Quantum ESPRESSO calculations at the PBEsol level gave the density of states near the Fermi level and net spin moment per atom of the 8 films that contain cobalt listed here.

```
crystal         crystal structure                     film  DOS within 0.2 eV of the Fermi level (states/eV per atom)  net moment per atom (μB)
Co3Cu2Si4(110)                  –  11 Å, Cu at the surface                                                        0.5                     0.066
Co2Ni(110)                 I4/mmm                    5.2 Å                                                        1.5                     1.465
CoPd(11-20)               WC type                    4.0 Å                                                        1.4                     1.159
HfCoSi(110)          half-Heusler                    8.1 Å                                                        0.7                     0.000
Co2Ru(100)                      –   9 Å, Co at the surface                                                        1.3                     0.997
ZrCoNiSi2(100)              I-4m2                    7.4 Å                                                        0.8                     0.000
CoNi2(100)                   C2/m                   18.0 Å                                                        1.3                     1.016
CoRh(11-20)                  R-3m                    3.9 Å                                                        1.7                     1.316
```

The density of states near the Fermi level ranges from 0.5 states/eV per atom for Co3Cu2Si4(110) to 1.7 states/eV per atom for CoRh(11-20). Crystals with a higher density of states near the Fermi level mostly have a larger net spin moment per atom. Compare ZrCoNiSi2(100) and Co3Cu2Si4(110): the density of states near the Fermi level is 0.8 states/eV per atom against 0.5 states/eV per atom, the net spin moment per atom 0.000 μB against 0.066 μB, so ZrCoNiSi2(100) combines a higher density of states near the Fermi level with a net spin moment per atom that is smaller.